Films with (10-11) faces compared by mean nearest-neighbour distance, surface energy and work function

We report here the mean nearest-neighbour distance, surface energy and work function of 11 films with (10-11) faces. Each value comes from a PBE calculation run in the unnamed code.

<table>
<tr><th>crystal</th><th>crystal structure</th><th>film</th><th>mean nearest-neighbour distance (Å)</th><th>surface energy (J/m²)</th><th>work function (eV)</th></tr>
<tr><td>FeCu4(10-11)</td><td>R-3m</td><td>6.6 Å</td><td>2.487</td><td>1.67</td><td>4.473</td></tr>
<tr><td>Li2AgGe(10-11)</td><td>R-3m</td><td>7.7 Å</td><td>2.616</td><td>0.87</td><td>3.481</td></tr>
<tr><td>Sn4As3(10-11)</td><td>R-3m</td><td>3.6 Å</td><td>2.697</td><td>0.48</td><td>4.394</td></tr>
<tr><td>Ni2Cu3(10-11)</td><td>R-3m</td><td>4.4 Å</td><td>2.390</td><td>1.88</td><td>4.755</td></tr>
<tr><td>PtAs2(10-11)</td><td>P-3m1</td><td>13.1 Å</td><td>2.514</td><td>0.47</td><td>4.811</td></tr>
<tr><td>GeSb2Se4(10-11)</td><td>R-3m</td><td>10.6 Å</td><td>2.664</td><td>0.05</td><td>4.924</td></tr>
<tr><td>Co6MoSi6(10-11)</td><td>P6/mmm</td><td>3.7 Å</td><td>2.232</td><td>1.97</td><td>4.756</td></tr>
<tr><td>Ni6MoSi6(10-11)</td><td>P6/mmm</td><td>3.7 Å</td><td>2.249</td><td>1.66</td><td>4.713</td></tr>
<tr><td>ZrCo6Ge6(10-11)</td><td>P6/mmm</td><td>11.5 Å</td><td>2.423</td><td>1.48</td><td>4.766</td></tr>
<tr><td>Pt3Te4(10-11)</td><td>R-3m</td><td>10.4 Å</td><td>2.630</td><td>0.68</td><td>4.824</td></tr>
<tr><td>Zr(10-11)</td><td>hcp</td><td>14.8 Å</td><td>3.104</td><td>1.57</td><td>3.850</td></tr>
</table>

- Of all entries, GeSb2Se4(10-11) shows the lowest surface energy, 0.05 J/m², and Co6MoSi6(10-11) the highest, 1.97 J/m².
- The mean nearest-neighbour distance and the surface energy tend to move in opposite directions: a larger mean nearest-neighbour distance usually comes with a lower surface energy.
- An exception is found in Zr(10-11) and PtAs2(10-11). The mean nearest-neighbour distance is 3.104 Å for Zr(10-11) and 2.514 Å for PtAs2(10-11), so Zr(10-11) has the larger mean nearest-neighbour distance, while its surface energy, 1.57 J/m², is higher than that of PtAs2(10-11), 0.47 J/m².
- FeCu4(10-11) and PtAs2(10-11) have nearly the same mean nearest-neighbour distance (2.487 Å and 2.514 Å), but their surface energy differs clearly: 1.67 J/m² against 0.47 J/m².